Table of densities of states near the Fermi level for crystals that contain silicon

Calculations with PBEsol in GPAW gave the densities of states near the Fermi level of 15 crystals that contain silicon shown in the table. The column for mean atomic mass is computed from the formula alone.

| crystal | structure | DOS within 0.2 eV of the Fermi level (states/eV per atom) | mean atomic mass (u) |
|---|---|---|---|
| MgSiN2 | P-6m2 | 0.625 | 20.1 |
| TiNbVMoSi4 | Pmm2 | 0.550 | 50.0 |
| HgSiSb2 | P4/mmm | 0.418 | 118.0 |
| NiPd2IrSi2 | P3m1 | 0.378 | 86.7 |
| CoIrRuSi6 | P3m1 | 0.376 | 57.9 |
| TiWSi2 | Imm2 | 0.362 | 72.0 |
| MoSiO4 | Cmmm | 0.342 | 31.3 |
| NbW2SiGe5 | Cm | 0.314 | 94.6 |
| MgScPtSi | P6_3mc | 0.293 | 73.1 |
| CoPdPt2Si4 | Pm | 0.275 | 83.5 |
| ZrTiWSi6 | P2 | 0.255 | 54.6 |
| Si3Sn3C4 | P1 | 0.245 | 48.8 |
| SiGePbC | R3m | 0.076 | 80.0 |
| Si4Ge3C | P-43m | 0.064 | 42.8 |
| Si3Pb | P-4m2 | 0.063 | 72.9 |

Across the listed crystals, mean atomic mass and density of states near the Fermi level vary without a clear connection. For TiWSi2 and Si3Pb, mean atomic mass is nearly the same, 72.0 u and 72.9 u. Density of states near the Fermi level, at 0.362 states/eV per atom and 0.063 states/eV per atom, is clearly different.